# Crystals that contain scandium, with calculated minimum direct gaps

The table below lists minimum direct gaps for 16 crystals that contain scandium, calculated with PBE in GPAW. Structural relaxation had been carried out earlier with PBEsol, not with the method of these calculations. The mean atomic mass requires no calculation of the kind described here. It is fixed by the formula.

| crystal | structure | mean atomic mass (u) | minimum direct gap (eV) |
|---|---|---|---|
| Y2ScAlN4 | P2/m | 38.22 | 0.271 |
| YScGaN3 | I4mm | 40.93 | 0.725 |
| ScAlIn2N4 | Cmmm | 44.70 | 1.111 |
| ScAgPt3O8 | R3m | 66.62 | 1.220 |
| Sc2SnPbO6 | Pmm2 | 51.18 | 1.306 |
| ScGaInN3 | Cm | 45.25 | 1.467 |
| MgSc2S4 | spinel | 34.64 | 1.559 |
| YScGaN3 | Cm | 40.93 | 1.803 |
| Y3ScGa2N6 | Cm | 44.60 | 1.823 |
| Sc2AlBiO6 | R3 | 42.19 | 2.588 |
| La2ScGaO6 | P4/mmm | 48.85 | 2.939 |
| BaSc2ZrO6 | I-42m | 41.45 | 3.033 |
| ScInO3 | R3 | 41.55 | 3.228 |
| LaLuSc2O6 | R3 | 49.98 | 4.423 |
| Sc2AlGaO6 | R3 | 28.26 | 4.846 |
| YScSi2O7 | C2 | 27.46 | 4.868 |

In this table the minimum direct gap and the mean atomic mass show no clear relation. The largest minimum direct gap in the table is that of YScSi2O7, at 4.868 eV, and the smallest is that of Y2ScAlN4, at 0.271 eV.